I run PBE+D3 calculations in CP2K for 10 crystals of three elements, and the table shows the resulting formation energy, band gap and volume per atom. No calculation goes into the mean atomic mass. The formula fixes it.

```
crystal,structure,formation energy (eV/atom),band gap (eV),mean atomic mass (u),volume per atom (Å³)
CaMgF4,Cmmm,-3.6630,6.559,23,13.9
La2Si3O9,P6_3/m,-3.0548,4.561,36,14.8
RbNa3F4,Pm-3m,-2.6485,4.890,29,16.5
Na2CdCl4,Pbam,-1.6800,3.616,43,23.9
Li2ZnCl4,spinel,-1.6800,4.302,32,19.5
MgZn5O6,Cm,-1.6456,1.070,37,12.3
Cd4SeS3,Amm2,-0.6895,0.815,78,26.4
GaInS3,R3c,-0.6649,0.194,56,20.4
BiSb3Te6,Cm,-0.1689,0.000,134,33.4
GePb3C2,Cm,1.2025,0.000,120,22.9
```

I see a tendency for the mean atomic mass to be higher in crystals whose volume per atom is larger. RbNa3F4 and MgZn5O6 go against this: RbNa3F4 has the larger volume per atom (16.5 Å³ against 12.3 Å³), yet its mean atomic mass is lower, 29 u against 37 u. Of all the crystals here, BiSb3Te6 comes out with the largest volume per atom (33.4 Å³), while MgZn5O6 has the smallest (12.3 Å³).